The following table reports calculated values of the Young's modulus and minimum direct gap for 10 crystals of space group Pm, obtained at the PBE+D3(BJ) level in the unnamed code. The column of mean atomic masses derives from the formulas and not from the calculations.

| crystal | Young's modulus (GPa) | minimum direct gap (eV) | mean atomic mass (u) |
|---|---|---|---|
| InBi2SbTe4S2 | 46.3 | 0.55 | 123 |
| Bi4SeS5 | 58.4 | 0.47 | 108 |
| Mo4Te3Se5 | 93.4 | 0.86 | 97 |
| ZrPtSe2S2 | 63.3 | 0.65 | 85 |
| GeSnSe2S2 | 55.0 | 0.38 | 69 |
| ZnSnO2 | 45.3 | 1.21 | 54 |
| MgSnO2 | 50.9 | 1.96 | 44 |
| ZnSnF6 | 43.3 | 1.89 | 37 |
| CrMoSO5 | 26.0 | 1.25 | 33 |
| CrMoO6 | 24.5 | 2.37 | 30 |

The Young's modulus spans the range from 24.5 GPa for CrMoO6 to 93.4 GPa for Mo4Te3Se5. The data suggest that the mean atomic mass is generally higher in crystals whose Young's modulus is higher. One pair that goes against it is ZrPtSe2S2 and InBi2SbTe4S2. Although ZrPtSe2S2 has the higher Young's modulus, 63.3 GPa compared with 46.3 GPa, its mean atomic mass of 85 u is lower than the 123 u of InBi2SbTe4S2. Whether all of these crystals can be made is not something calculations of this kind can settle, and some of them exist only on paper.